The table holds calculated energy above the bulk and mean nearest-neighbour distance for 7 single layers. The method was SevenNet-0+D3(BJ), and the program was SevenNet 0.13.0.

| crystal | energy above the bulk (J/m²) | mean nearest-neighbour distance (Å) |
|---|---|---|
| BiSb3Te6 | 0.4 | 3.02 |
| BiSbSe3 | 0.4 | 2.86 |
| Ga2BiSbTe6 | 0.3 | 2.74 |
| HfIN | 0.3 | 2.44 |
| GaTe | 0.3 | 2.55 |
| GaS | 0.3 | 2.35 |
| CuCl2 | 0.2 | 2.28 |

The mean nearest-neighbour distance ranges from 2.28 Å for CuCl2 to 3.02 Å for BiSb3Te6. Crystals with a larger mean nearest-neighbour distance mostly have a higher energy above the bulk as well.